### Elastic constant C11, elastic constant C12 and elastic constant C33 for a set of crystals of four elements

Here are the elastic constant C11, elastic constant C12 and elastic constant C33 for 17 crystals of four elements. All values were calculated with PBEsol, using the unnamed plane-wave code.

| crystal | structure | C11 (GPa) | C12 (GPa) | C33 (GPa) |
|---|---|---|---|---|
| SrMg2ZnIn | I4mm | 42 | 38 | 60.09 |
| Ca2GaAgSe4 | I-42m | 47 | 42 | 56.65 |
| CaGaInTe4 | I-4 | 56 | 16 | 20.10 |
| Ba2CrHgS4 | P4/mmm | 83 | 30 | 51.90 |
| Cu6TeSeS4 | P3m1 | 98 | 79 | 128.61 |
| InAg2BS4 | I-4 | 101 | 69 | 96.69 |
| AlGaAg2S4 | P3m1 | 127 | 56 | 194.89 |
| Ca3Ag3AsP2 | P-62m | 131 | 41 | 134.78 |
| Zn2AlAgO4 | I-42m | 175 | 139 | 144.67 |
| NiPd2RuGe2 | P-4m2 | 208 | 169 | 302.51 |
| SrPtTeO6 | P312 | 219 | 114 | 109.75 |
| Al2GaInO6 | P-6m2 | 259 | 263 | 284.96 |
| Al3GaIn2N6 | P3m1 | 287 | 113 | 333.73 |
| TaVMoP3 | P3m1 | 317 | 109 | 435.69 |
| Al4Co2RhRu | I4/mmm | 376 | 105 | 364.39 |
| Zr2TiNbN4 | P4/mmm | 602 | 135 | 598.53 |
| TiTaWC3 | I4mm | 628 | 268 | 704.52 |

There is a general tendency for the elastic constant C11 and the elastic constant C33 to rise together, though not in every case. This does not hold for SrPtTeO6 and AlGaAg2S4. Although SrPtTeO6 has a higher elastic constant C11, 219 GPa against 127 GPa, its elastic constant C33 of 109.75 GPa is lower than the 194.89 GPa of AlGaAg2S4. Of all the crystals here, TiTaWC3 has the highest elastic constant C11 (628 GPa), while SrMg2ZnIn has the lowest (42 GPa). These results don't settle whether the crystals can be made. Some of them exist only on paper.